Here are 10 films with (100) faces. The columns show density of states near the Fermi level and work function. These are calculated values. The method is WC, and the program is Quantum ESPRESSO. Before these calculations, the structures were relaxed. The method for that step was r2SCAN.

| crystal | crystal structure | film | DOS within 0.2 eV of the Fermi level (states/eV per atom) | work function (eV) |
|---|---|---|---|---|
| RuB2(100) | Pmmn | 7.1 Å | 0.3 | 4.98 |
| NiSi(100) | Pmmn | 8.8 Å | 0.4 | 4.82 |
| ZrCuSiAs(100) | P4/nmm | 7.3 Å | 0.5 | 4.57 |
| GaNiIrBi(100) | Pmn2_1 | 7.8 Å | 0.5 | 4.32 |
| Ni2B(100) | I4/mcm | 4.9 Å | 0.6 | 4.45 |
| TiMoSi2(100) | Pmn2_1 | 7.9 Å | 0.7 | 4.38 |
| TiCoSiGe(100) | Pmn2_1 | 7.6 Å | 0.7 | 4.53 |
| LaCo2B2(100) | I4/mmm | 7.1 Å | 0.8 | 3.96 |
| Zr2TaGe2(100) | P4/mbm | 10.4 Å | 0.9 | 3.83 |
| Ti2Mo3(100) | C2/m | 6.3 Å | 1.3 | 3.41 |

Compare the work function with the density of states near the Fermi level. Crystals with a larger work function mostly have a lower density of states near the Fermi level. This is a tendency, not a rule. An exception is TiCoSiGe(100) compared with GaNiIrBi(100). Its work function is larger: 4.53 eV versus 4.32 eV. Its density of states near the Fermi level is higher: 0.7 states/eV per atom versus 0.5 states/eV per atom. Among these crystals, Ti2Mo3(100) has the highest density of states near the Fermi level. RuB2(100) has the lowest one.